The table lists the volume per atom and formation energy of 10 crystals of space group Pm, calculated with PET-OMat-S in UPET 0.3.1. The formula alone fixes the mean atomic mass, so it is not a result of the calculations.

| crystal | volume per atom (Å³) | formation energy (eV/atom) | mean atomic mass (u) |
|---|---|---|---|
| Hf4Nb2C3N3 | 11.813 | -1.286 | 81.5 |
| ZrTi3Si2Ge2 | 16.332 | -0.697 | 54.5 |
| Zr3NiSi4 | 16.631 | -0.626 | 55.6 |
| NiPt7Si7Ge | 15.129 | -0.609 | 105.8 |
| CoPd4PtSiGe2 | 14.799 | -0.420 | 94.8 |
| AlIn3As4 | 27.986 | -0.278 | 83.9 |
| Al3Ga4InSb4As4 | 27.540 | -0.223 | 78.8 |
| GaIn2BP4 | 20.974 | -0.065 | 54.3 |
| Si3Ge2C | 17.488 | 0.287 | 40.3 |
| GeSn3C2 | 20.316 | 0.696 | 75.5 |

At 27.986 Å³, the volume per atom of AlIn3As4 is the largest. At 11.813 Å³, that of Hf4Nb2C3N3 is the smallest. As a tendency, the formation energy is higher where the volume per atom is larger.

AlIn3As4 and Si3Ge2C go against it. Although the volume per atom of AlIn3As4 (27.986 Å³) is larger than that of Si3Ge2C (17.488 Å³), its formation energy (-0.278 eV/atom) is lower than the 0.287 eV/atom of Si3Ge2C. Compare ZrTi3Si2Ge2 with CoPd4PtSiGe2 as well. The volume per atom of ZrTi3Si2Ge2 is larger (16.332 Å³ versus 14.799 Å³), while its formation energy is lower (-0.697 eV/atom versus -0.420 eV/atom), which is another exception.